Density and minimum direct gap of crystals of two elements

Table 1 lists the density and minimum direct gap of 9 crystals of two elements. I calculated all values with PBE+D3(BJ) in VASP 6.6.1.

\begin{tabular}{lrrr}
\hline
crystal & structure & density (g/cm³) & minimum direct gap (eV) \\
\hline
MoSe2 & R3m & 7.1 & 1.54 \\
Sb2O3 & Pccn & 5.9 & 1.88 \\
SnSe2 & Ibam & 4.9 & 1.38 \\
SeF4 & P2\_12\_12\_1 & 3.2 & 4.12 \\
BaI2 & P-62m & 5.3 & 2.95 \\
BaO & P4/nmm & 6.3 & 3.58 \\
CuI & zinc blende & 5.9 & 1.27 \\
CuCl & P4\_2/ncm & 3.9 & 2.24 \\
InS & P-6m2 & 4.7 & 0.75 \\
\hline
\end{tabular}

Knowing the density of a crystal here gives no clear indication of its minimum direct gap.